We calculated the transverse speed of sound, bulk modulus and Poisson's ratio of 8 crystals that contain platinum with PET-OMat-S in UPET, and the table collects the results.

| crystal | structure | transverse speed of sound (km/s) | bulk modulus (GPa) | Poisson's ratio |
|---|---|---|---|---|
| Ni3PtSi4 | Pm | 2.938 | 167.3 | 0.3238 |
| MnCoNiPt | Pmmm | 2.814 | 118.7 | 0.1801 |
| Fe2Ni3Pd2Pt | Pmm2 | 2.718 | 118.7 | 0.2181 |
| MnFeNiPt | P4mm | 2.547 | 178.5 | 0.3163 |
| Nb2NiPt | Pmm2 | 2.385 | 204.7 | 0.3535 |
| CoNi2PtGe4 | Pm | 2.311 | 137.4 | 0.3347 |
| Pt2Sn3 | P6_3/mmc | 1.547 | 102.8 | 0.3811 |
| MnCrCd2Pt2 | Cm | 1.289 | 107.7 | 0.4308 |

The transverse speed of sound ranges from 1.289 km/s for MnCrCd2Pt2 to 2.938 km/s for Ni3PtSi4. A higher transverse speed of sound tends to go with a lower Poisson's ratio in this table. Ni3PtSi4 and Fe2Ni3Pd2Pt go against this tendency: Ni3PtSi4 has the higher transverse speed of sound (2.938 km/s against 2.718 km/s), yet its Poisson's ratio, 0.3238, is higher than that of Fe2Ni3Pd2Pt, 0.2181.